A comparison of band gap, Young's modulus and Debye temperature across crystals that contain sodium

For 6 crystals that contain sodium, the band gap, Young's modulus and Debye temperature were calculated with PBEsol+D3 using SIESTA, and the results are gathered in the following table. It should be kept in mind that the mean atomic mass is determined by the formula and is not an outcome of the calculations.

| crystal | structure | band gap (eV) | Young's modulus (GPa) | elastic Debye temperature (K) | mean atomic mass (u) |
|---|---|---|---|---|---|
| CsNaGeF6 | F-43m | 5.57 | 41.72 | 267.6 | 38 |
| K3NaH4 | Pm-3m | 2.01 | 28.77 | 342.7 | 18 |
| NaClO3 | P2_1/m | 4.68 | 43.71 | 352.6 | 21 |
| KNaH2 | P4/mmm | 2.30 | 33.63 | 386.7 | 16 |
| KNa3H4 | Pm-3m | 2.76 | 37.80 | 431.6 | 14 |
| NaH | rock salt | 3.70 | 48.51 | 517.5 | 12 |

Within this set, NaH has the highest Young's modulus, at 48.51 GPa, whereas K3NaH4 has the lowest Young's modulus, at 28.77 GPa. Looking across the table, the band gap is mostly larger where the Young's modulus is higher, even if this does not hold for every pair of crystals. An exception can be seen in NaH compared with CsNaGeF6, since NaH has a higher Young's modulus (48.51 GPa as opposed to 41.72 GPa) but a smaller band gap (3.70 eV as opposed to 5.57 eV). Averaging the Young's modulus separately gives 33.40 GPa for the 3 crystals that contain potassium and 44.65 GPa for the rest of the table.